Minimum optical phonon frequency and elastic constant C13 of crystals of space group I4/mmm that contain cobalt

The table below lists the minimum optical phonon frequency and elastic constant C13 of 6 crystals of space group I4/mmm that contain cobalt. All values were calculated with PET-OMat-S in UPET 0.3.1.

\begin{tabular}{lrr}
\hline
crystal & min. optical phonon at Γ (cm⁻¹) & C13 (GPa) \\
\hline
Fe3Co2 & 164.7 & 139.2 \\
FeCo4Ni4 & 164.0 & 150.9 \\
Fe4Co3Ni & 117.7 & 165.1 \\
ScAl8Co4 & 113.5 & 55.5 \\
Co3Cu2Pt2 & 61.6 & 156.0 \\
AlCo3Pb2 & 24.9 & 64.6 \\
\hline
\end{tabular}

It is natural to ask whether the minimum optical phonon frequency and the elastic constant C13 are linked. For the crystals in this table, there is no clear sign that they are. Taking the mean elastic constant C13 over the 3 crystals that contain iron gives 151.7 GPa. For the remaining crystals, the mean is 92.0 GPa.